In GPAW, we ran PBEsol calculations on 16 films with (010) faces. The table holds the resulting electron affinity and band gap.

```
crystal         crystal structure                               film  electron affinity (eV)  band gap (eV)
K3Na2Cl5(010)                Immm                             12.1 Å                     1.3            5.0
KY2AgO4(010)                 C2/m                              5.1 Å                     2.0            1.2
BaSnS2(010)                     –            12 Å, Ba at the surface                     2.0            1.7
Na2ZnGeO4(010)             C222_1                              7.7 Å                     2.5            2.4
Pb3C3S2O7(010)                  –              8 Å, S at the surface                     3.5            2.2
LiGaS2(010)                Pna2_1                             11.8 Å                     3.5            2.9
SnPb2S3(010)                 Immm                              8.8 Å                     3.6            0.5
ZnCd3Te4(010)                  Cm                              9.0 Å                     3.6            1.7
Si2Ge(010)                   Imma                   11.7 Å, H-capped                     3.7            0.8
Al3InAs4(010)                  Cm                              4.1 Å                     3.8            1.8
Ge2TeS(010)                    Cm                              4.0 Å                     4.0            0.8
LiAg2Br3(010)                Cmmm                              8.4 Å                     4.1            0.8
Ge2SnTe3(010)                  Cm                              6.4 Å                     4.2            0.5
SiGeAs2O(010)                  Cc                             12.7 Å                     4.4            0.8
Ga5InAs6(010)                  Cm                              6.1 Å                     4.9            0.2
Si3GeCl(010)                    –  13 Å, H-capped, Cl at the surface                     5.3            0.4
```

Of all crystals in the table, Si3GeCl(010) has the largest electron affinity (5.3 eV), and K3Na2Cl5(010) has the smallest electron affinity (1.3 eV). In most cases, the crystals whose electron affinity is larger are those whose band gap is smaller. Pb3C3S2O7(010) and KY2AgO4(010) go against this tendency. The electron affinity is 3.5 eV for Pb3C3S2O7(010) and 2.0 eV for KY2AgO4(010), so it is larger for Pb3C3S2O7(010), but the band gap of Pb3C3S2O7(010) is larger: 2.2 eV compared with 1.2 eV. LiGaS2(010) is another exception. Its electron affinity of 3.5 eV is larger than the value of 2.0 eV for BaSnS2(010), yet its band gap, 2.9 eV, is larger than that of BaSnS2(010) (1.7 eV). The 3 crystals that contain silicon have a mean electron affinity of 4.5 eV, the others one of 3.3 eV.